The values in the table are not measured but calculated: distance to the site's neighbours and change in volume per atom for 9 point defects in crystals that contain titanium, obtained with PET-OMAD-S+D3(BJ) in UPET.

```
crystal      crystal structure                                                                defect  mean distance to neighbours (Å)  change in volume (%)
TiSnS4                   P-3m1  As-doped, −1.2% biaxial strain in the (0001) plane, cell of 24 atoms                           2.5744                -0.977
Ti4GeC3                  P-43m                                             P-doped, cell of 32 atoms                           2.3237                -0.710
TiSi2GeN4O2                 P1                                                              16.7% Cl                           2.2484                 3.729
TiSiC2                  P6_3mc                                                                25% Sb                           2.0895                 5.198
Ba2TiSnO6                 Amm2                                            Zr-doped, cell of 40 atoms                           2.0629                 1.492
HfTiO4                    C2/m                                            Zr-doped, cell of 36 atoms                           2.0554                 0.220
Ba2ZrTiO6                Fm-3m                                            Sc-doped, cell of 40 atoms                           2.0506                 1.650
SrTiO3        cubic perovskite                                            Hf-doped, cell of 40 atoms                           2.0067                 2.222
TiO2                  P4_2/mnm   Al-doped, +1.2% biaxial strain in the (001) plane, cell of 24 atoms                           1.9327                -0.542
```

Knowing the distance to the site's neighbours of a crystal here tells us little about its change in volume per atom.